## Overview of band gap and effective electron mass in crystals that contain aluminium

For 12 crystals that contain aluminium, the band gap and effective electron mass were calculated with r2SCAN using VASP, and the results are given below. These calculations start from structures relaxed with another method, PBE. Values of mean atomic mass follow from each formula and are not outputs of the calculations.

```
crystal	mean atomic mass (u)	band gap (eV)	electron mass (mₑ)
ScAl2InN4 (P3m1)	33.72	1.99	0.289
ScAlGa4N6 (P3m1)	36.24	2.61	0.221
Al3BN4 (P3m1)	18.47	4.69	0.349
Al3In3AsP5 (Pmm2)	54.60	1.66	0.327
AlPO4 (P3_121)	20.33	6.26	0.513
Al2O3 (R-3c)	20.39	6.76	0.382
YAlGa4N6 (P3m1)	39.90	2.15	0.204
AlF3 (R-3c)	20.99	8.54	0.548
Al6Cd4SO12 (I-43m)	36.33	3.22	0.390
KZr2AlO6 (Amm2)	34.45	3.63	0.630
Al3AsP2O12 (C2)	22.77	5.08	0.818
VAlO4 (P6_3mc)	23.65	3.65	3.140
```

The largest band gap in the table belongs to AlF3 (8.54 eV), the smallest to Al3In3AsP5 (1.66 eV). Most crystals with a higher mean atomic mass show a smaller band gap, although the pattern is not strict. Compare AlF3 and Al3BN4: the mean atomic mass is 20.99 u for AlF3 and 18.47 u for Al3BN4, yet the band gap of AlF3, 8.54 eV, is larger than that of Al3BN4, 4.69 eV. Averaged over the 4 crystals that contain nitrogen, the band gap is 2.86 eV, compared with 4.85 eV for the rest.